## A table of maximum shift of a host atom, defect formation energy and outward shift of the neighbours for point defects in crystals that contain indium

VASP calculations at the PBEsol level supplied the maximum shift of a host atom, defect formation energy and outward shift of the neighbours of the 12 point defects in crystals that contain indium collected here.

```json
[
  {"crystal": "Ga2InN3", "crystal structure": "P6_3mc", "defect": "Ga vacancy (site 1 of 2), cell of 35 atoms", "max. shift of a host atom (Å)": 0.38, "defect formation energy (eV)": 7.424, "mean outward shift of neighbours (Å)": 0.27},
  {"crystal": "CaIn", "crystal structure": "I4/mmm", "defect": "In-on-Ca antisite (12-fold site), cell of 32 atoms", "max. shift of a host atom (Å)": 0.10, "defect formation energy (eV)": 0.051, "mean outward shift of neighbours (Å)": -0.06},
  {"crystal": "Ga3In2N5", "crystal structure": "R3m", "defect": "Ga-on-In antisite (site 1 of 2), cell of 30 atoms", "max. shift of a host atom (Å)": 0.18, "defect formation energy (eV)": -1.477, "mean outward shift of neighbours (Å)": -0.16},
  {"crystal": "ScInN2", "crystal structure": "R-3m", "defect": "N vacancy, cell of 27 atoms", "max. shift of a host atom (Å)": 0.12, "defect formation energy (eV)": 2.919, "mean outward shift of neighbours (Å)": 0.02},
  {"crystal": "Sc2AlInN4", "crystal structure": "Pmm2", "defect": "N vacancy (site 2 of 4), −1.6% biaxial strain in the (001) plane, cell of 31 atoms", "max. shift of a host atom (Å)": 0.27, "defect formation energy (eV)": 2.557, "mean outward shift of neighbours (Å)": 0.02},
  {"crystal": "YV2InO8", "crystal structure": "I-4", "defect": "V vacancy (site 2 of 2), cell of 23 atoms", "max. shift of a host atom (Å)": 0.46, "defect formation energy (eV)": 15.669, "mean outward shift of neighbours (Å)": 0.32},
  {"crystal": "GaInP2", "crystal structure": "R3m", "defect": "P vacancy (next to 1 Ga and 3 In), cell of 27 atoms", "max. shift of a host atom (Å)": 0.46, "defect formation energy (eV)": 2.172, "mean outward shift of neighbours (Å)": -0.23},
  {"crystal": "Al3InP4", "crystal structure": "P-43m", "defect": "In-on-P antisite, cell of 32 atoms", "max. shift of a host atom (Å)": 0.24, "defect formation energy (eV)": 3.876, "mean outward shift of neighbours (Å)": 0.20},
  {"crystal": "In2CdSnO4", "crystal structure": "Pmm2", "defect": "In-on-Sn antisite, cell of 32 atoms", "max. shift of a host atom (Å)": 0.06, "defect formation energy (eV)": 0.066, "mean outward shift of neighbours (Å)": 0.05},
  {"crystal": "GaInO3", "crystal structure": "R3c", "defect": "Ga-on-In antisite, cell of 40 atoms", "max. shift of a host atom (Å)": 0.16, "defect formation energy (eV)": -0.505, "mean outward shift of neighbours (Å)": -0.12},
  {"crystal": "In3As2P", "crystal structure": "I-4m2", "defect": "As vacancy, −1.5% biaxial strain in the (001) plane, cell of 29 atoms", "max. shift of a host atom (Å)": 0.48, "defect formation energy (eV)": 2.150, "mean outward shift of neighbours (Å)": -0.39},
  {"crystal": "Al2GaInO6", "crystal structure": "Cm", "defect": "In-on-Al antisite (site 1 of 2), cell of 30 atoms", "max. shift of a host atom (Å)": 0.23, "defect formation energy (eV)": 4.365, "mean outward shift of neighbours (Å)": 0.22}
]
```

Where the defect formation energy is higher, the outward shift of the neighbours is usually larger too. One pair that goes against it is the P vacancy in GaInP2 and the In-on-Ca antisite in CaIn. Although the P vacancy in GaInP2 has the higher defect formation energy, 2.172 eV compared with 0.051 eV, its outward shift of the neighbours of -0.23 Å is smaller than the -0.06 Å of the In-on-Ca antisite in CaIn. At the top stands the V vacancy in YV2InO8, whose outward shift of the neighbours of 0.32 Å is the largest in the table. At the other end lies the As vacancy in In3As2P, at -0.39 Å. Each defect is neutral, and any atom added or removed is taken from or given to the pure element.